This table covers formation energy and maximum zone-centre phonon frequency without LO shift for 10 crystals of space group I-4m2 that contain germanium. The numbers come from calculations. They were run in UPET 0.3.1 with PET-OMAD-S. One column is not computed: the mean atomic mass. It is taken from the formula.

| crystal | mean atomic mass (u) | formation energy (eV/atom) | max. phonon at Γ, no LO shift (cm⁻¹) |
|---|---|---|---|
| Ge2Pb3C | 129.81 | 0.79 | 388.10 |
| Ge3Sn5C2 | 83.55 | 0.48 | 490.59 |
| Si2Ge2SnC | 55.36 | 0.36 | 531.74 |
| SiGe | 50.36 | 0.22 | 467.27 |
| Si2Ge3Pb | 80.21 | 0.16 | 368.74 |
| Si2Ge3Sn | 65.46 | 0.05 | 375.72 |
| SiGe4Sn | 72.89 | 0.04 | 365.32 |
| TiTa2NbGe4 | 99.15 | -0.20 | 270.96 |
| InGeSbSe4 | 89.30 | -0.24 | 185.77 |
| SrZnCuGe2 | 72.36 | -0.42 | 224.10 |

The maximum zone-centre phonon frequency without LO shift and the formation energy tend to rise together. A higher maximum zone-centre phonon frequency without LO shift usually comes with a higher formation energy. Some crystals may not follow. An exception is Si2Ge2SnC compared with Ge2Pb3C. Its maximum zone-centre phonon frequency without LO shift is higher: 531.74 cm⁻¹ versus 388.10 cm⁻¹. Its formation energy is lower: 0.36 eV/atom versus 0.79 eV/atom.